We calculated the band gaps of 7 crystals of space group Pmmn with HSEsol, using VASP, and collected the results in the table. The structures themselves were relaxed with PBEsol, not with the method used for the values. The mean atomic mass column needs no calculation of the crystal. The formula fixes it.

| crystal | mean atomic mass (u) | band gap (eV) |
|---|---|---|
| Ta3CuO8 | 61.20 | 1.781 |
| Ta3AgO8 | 64.89 | 2.841 |
| ScInN2 | 46.95 | 2.912 |
| NaTa3O8 | 57.82 | 4.593 |
| KTa3O8 | 59.16 | 4.614 |
| ScAlN2 | 24.99 | 1.901 |
| LiTa3O8 | 56.48 | 4.478 |

The band gap ranges from 1.781 eV for Ta3CuO8 up to 4.614 eV for KTa3O8. The band gap does not follow the mean atomic mass in any clear way here. A series in which one element moves down its group shows the band gap increasing at every step: LiTa3O8 4.478 eV, NaTa3O8 4.593 eV, KTa3O8 4.614 eV.